The band gaps were calculated for 12 crystals of space group Cm. The method is HSE06. The program is VASP. Relaxation of the structures was done earlier, with r2SCAN. The column for mean atomic mass follows directly from each formula.

| crystal | mean atomic mass (u) | band gap (eV) |
|---|---|---|
| Mg2ZnCdSe2S2 | 56.1 | 1.5 |
| Y2ScAl8InN12 | 30.1 | 4.0 |
| Nb2AsP | 72.9 | 0.0 |
| GaIn4Sb3As2 | 104.4 | 0.2 |
| Si5Ge7 | 54.1 | 1.0 |
| GaInAsP | 72.6 | 1.2 |
| CaMg3Se4 | 53.6 | 3.5 |
| GaGe2SbTe5 | 108.3 | 0.4 |
| CdHg3Se4 | 128.8 | 0.2 |
| ZnHg3Se4 | 122.9 | 0.4 |
| CdCu2SnTeSe3 | 90.3 | 0.6 |
| Pb4TeSO10 | 71.8 | 2.9 |

Crystals with a higher mean atomic mass mostly have a smaller band gap. One exception is ZnHg3Se4. It has a higher mean atomic mass than Nb2AsP (122.9 u against 72.9 u), but a larger band gap (0.4 eV against 0.0 eV). Pb4TeSO10 and Si5Ge7 are another exception. Pb4TeSO10 has the higher mean atomic mass (71.8 u against 54.1 u), but its band gap is larger: 2.9 eV against 1.0 eV.